### Table of surface energy, electron affinity, band gap and ionisation energy for films with (100) faces that contain hydrogen

The table below lists the surface energy, electron affinity, band gap and ionisation energy I have calculated so far for 6 films with (100) faces that contain hydrogen, using PBE in GPAW.

| crystal | crystal structure | film | surface energy (J/m²) | electron affinity (eV) | band gap (eV) | ionisation energy (eV) |
|---|---|---|---|---|---|---|
| InHO2(100) | Pmn2_1 | 11.7 Å | 1.120 | 4.86 | 1.494 | 6.35 |
| AlCuH4(100) | Cmmm | 5.9 Å | 0.740 | 4.10 | 0.625 | 4.72 |
| CaMgH4(100) | P2_1/m | 17.3 Å | 0.699 | 3.32 | 2.521 | 5.84 |
| SrCaH4(100) | Pmn2_1 | 5.6 Å | 0.574 | 1.18 | 3.245 | 4.43 |
| Na3HF2(100) | C2/m | 5.0 Å | 0.535 | 1.08 | 3.219 | 4.30 |
| BaHCl(100) | P4/nmm | 4.4 Å | 0.328 | 1.68 | 3.975 | 5.66 |

On the whole, a higher ionisation energy is mostly found in the crystals whose electron affinity is larger. The trend does not hold for AlCuH4(100) and CaMgH4(100). Although the electron affinity of AlCuH4(100) is larger (4.10 eV compared with 3.32 eV), its ionisation energy of 4.72 eV is lower than the 5.84 eV of CaMgH4(100). Among these results, Na3HF2(100) has the lowest ionisation energy (4.30 eV) and InHO2(100) the highest ionisation energy (6.35 eV).